Point defects in crystals that contain potassium and their calculated maximum atomic spin moment and maximum gap near the Fermi level

Calculated maximum atomic spin moment and maximum gap near the Fermi level for 8 point defects in crystals that contain potassium are given in the table. The calculations used HSEsol as implemented in the unnamed code. Structural relaxation was carried out separately, with r2SCAN, prior to these calculations.

```
crystal,crystal structure,defect,max. spin moment of an atom (μB),max. gap near the Fermi level (eV)
K2WO4,C2/m,"K vacancy (site 2 of 2), cell of 27 atoms",0.3,5.72
K3NaSe2O8,P-3m1,"Nb-doped, cell of 42 atoms",0.6,5.07
K2CO3,C2/c,12.5% B,0.2,4.09
K2MgZnF6,Fm-3m,25% Tl,0.2,3.39
KCrO2,C2/m,"H interstitial, cell of 33 atoms",2.7,2.78
KNiF3,cubic perovskite,"Ni vacancy, cell of 39 atoms",1.7,2.72
Rb3KH2F2,I4/mmm,"F vacancy, cell of 31 atoms",0.0,2.58
KNaSe,half-Heusler,"P-doped, cell of 24 atoms",0.7,1.61
```

In this set of crystals, the maximum gap near the Fermi level and the maximum atomic spin moment do not appear to be related in any clear way.